Crystals of space group P4/mmm and their density and volume per atom

The density and volume per atom of 13 crystals of space group P4/mmm were computed with PBEsol in the unnamed code. The table collects the results.

| crystal | density (g/cm³) | volume per atom (Å³) |
|---|---|---|
| ZnNiPd2 | 10.696 | 13.1 |
| Al10Ni3Rh2 | 4.627 | 15.6 |
| Ca2TiVO6 | 4.161 | 11.0 |
| Ba2VMnO6 | 6.689 | 11.8 |
| Ba2LuCu3O6 | 7.154 | 14.2 |
| WMo3 | 12.702 | 15.4 |
| ScGaN2 | 5.682 | 10.4 |
| BaHfAl2O6 | 7.475 | 10.3 |
| KBiS2 | 5.196 | 24.9 |
| W5Mo3 | 16.115 | 15.5 |
| Zr3NbN4 | 7.650 | 11.5 |
| Fe6CuPt | 10.502 | 11.7 |
| CoNiPt2 | 16.316 | 12.9 |

The largest volume per atom in the table is that of KBiS2, 24.9 Å³. The smallest is that of BaHfAl2O6, 10.3 Å³. No clear relation between the volume per atom and the density is apparent in these data. The density follows from the mean atomic mass and the volume per atom. Dividing the mass in u by the volume in Å³ and multiplying by 1.6605 gives the density in g/cm³. The volume per atom of ZnNiPd2 (13.1 Å³) is close to that of CoNiPt2 (12.9 Å³). The density, however, is 10.696 g/cm³ for ZnNiPd2 and 16.316 g/cm³ for CoNiPt2.